This brief covers 12 films with (010) faces. Their work function and density of states near the Fermi level, as listed in the table, were calculated with r2SCAN in the unnamed code. All calculations start from geometries previously relaxed with PBE.

| crystal | crystal structure | film | work function (eV) | DOS within 0.2 eV of the Fermi level (states/eV per atom) |
|---|---|---|---|---|
| Si2Ge3Sn2C(010) | Cm | 9.7 Å | 4.587 | 0.3 |
| Zr2NbMoC4(010) | C2/m | 8.0 Å | 3.410 | 0.4 |
| CaMgSb4(010) | – | 9 Å, Mg at the surface | 4.293 | 0.4 |
| PdBi2(010) | C2/m | 6.5 Å | 4.223 | 0.5 |
| TiNbGe4(010) | Amm2 | 9.3 Å | 4.478 | 0.5 |
| AlNiCu(010) | Cm | 8.2 Å | 4.272 | 0.5 |
| WSiGe(010) | Pmmn | 8.1 Å | 4.582 | 0.6 |
| ZrHfSi2(010) | – | 11 Å, Zr at the surface | 3.898 | 0.6 |
| HfNbAl6(010) | C2/m | 3.9 Å | 4.226 | 0.6 |
| Fe3Co(010) | Cmmm | 4.0 Å | 4.812 | 0.7 |
| LiZrNbCu(010) | Pmm2 | 6.5 Å | 3.943 | 0.9 |
| Ta2Mo3(010) | Fmmm | 4.6 Å | 4.620 | 1.2 |

The work function ranges from 3.410 eV for Zr2NbMoC4(010) to 4.812 eV for Fe3Co(010). The density of states near the Fermi level and the work function of these crystals do not appear to be related in any systematic way. Averaged over the 3 crystals that contain zirconium, the work function is 3.750 eV. For the remaining crystals the mean is 4.455 eV.